**Ionisation energy, electron affinity and band gap in films that contain phosphorus**

This table covers 10 films that contain phosphorus. It gives their ionisation energy, electron affinity and band gap, calculated with LDA. The program was PySCF 2.15.1. Before these calculations, the structures were relaxed with PBEsol.

| crystal | crystal structure | film | ionisation energy (eV) | electron affinity (eV) | band gap (eV) |
|---|---|---|---|---|---|
| GaP(110) | zinc blende | 11.5 Å | 5.43 | 4.4 | 1.0 |
| Al2InAsP2(11-20) | P3m1 | 4.0 Å | 6.05 | 4.1 | 2.0 |
| Al5As4P(100) | Imm2 | 4.0 Å | 6.02 | 4.0 | 2.0 |
| In3As2P(110) | C222_1 | 17.1 Å | 4.96 | 4.2 | 0.8 |
| In2PN(100) | – | 8 Å, P at the surface | 5.56 | 4.7 | 0.8 |
| Al2InAs2P(100) | I-4m2 | 4.1 Å | 5.40 | 3.9 | 1.5 |
| AlIn4P5(11-20) | R3m | 8.2 Å | 5.52 | 4.2 | 1.3 |
| In4AsPN2(100) | – | 8 Å, As at the surface | 5.43 | 4.6 | 0.9 |
| In4SbPN2(100) | – | 8 Å, Sb at the surface | 5.26 | 4.3 | 1.0 |
| RuP4(001) | P-1 | 18.6 Å | 5.33 | 5.0 | 0.4 |

In most cases a larger electron affinity goes with a smaller band gap. This is a tendency, not a law. Compare GaP(110) and In3As2P(110). The electron affinity of GaP(110) is larger: 4.4 eV against 4.2 eV. But its band gap is larger: 1.0 eV against 0.8 eV. Of the crystals listed, 4 contain aluminium. Mean electron affinity: 4.0 eV. Mean for the remainder: 4.5 eV. The electron affinity is largest for RuP4(001), 5.0 eV, and smallest for Al2InAs2P(100), 3.9 eV.